Below are calculated values of the density of states near the Fermi level and maximum atomic spin moment for 6 films with (110) faces, obtained with r2SCAN in the unnamed plane-wave code. The geometries used here come from earlier relaxations with LDA.

```
crystal	crystal structure	film	DOS within 0.2 eV of the Fermi level (states/eV per atom)	max. spin moment of an atom (μB)
Mg2MnZn3S6(110)	–	7 Å, Mg at the surface	0.1	4.2
MnZnS2(110)	P4/mmm	9.8 Å	0.2	4.2
MnZn3Sn2S6(110)	–	7 Å, Sn at the surface	0.1	4.1
Fe3CoB2(110)	Fmm2	5.3 Å	0.5	2.7
Co2Ni2Pd(110)	I4mm	5.3 Å	0.9	2.2
MnRhP4(110)	P2/m	9.7 Å	0.3	1.4
```

For the 3 crystals that contain sulfur, the mean density of states near the Fermi level comes to 0.1 states/eV per atom, and for the rest it comes to 0.6 states/eV per atom. As a rule, though not in every case, the crystals with a higher density of states near the Fermi level are those with a smaller maximum atomic spin moment. MnZnS2(110) and MnZn3Sn2S6(110) go against this tendency: with a density of states near the Fermi level of 0.2 states/eV per atom, MnZnS2(110) exceeds MnZn3Sn2S6(110) (0.1 states/eV per atom) in this respect, yet its maximum atomic spin moment, 4.2 μB, is larger than that of MnZn3Sn2S6(110), 4.1 μB.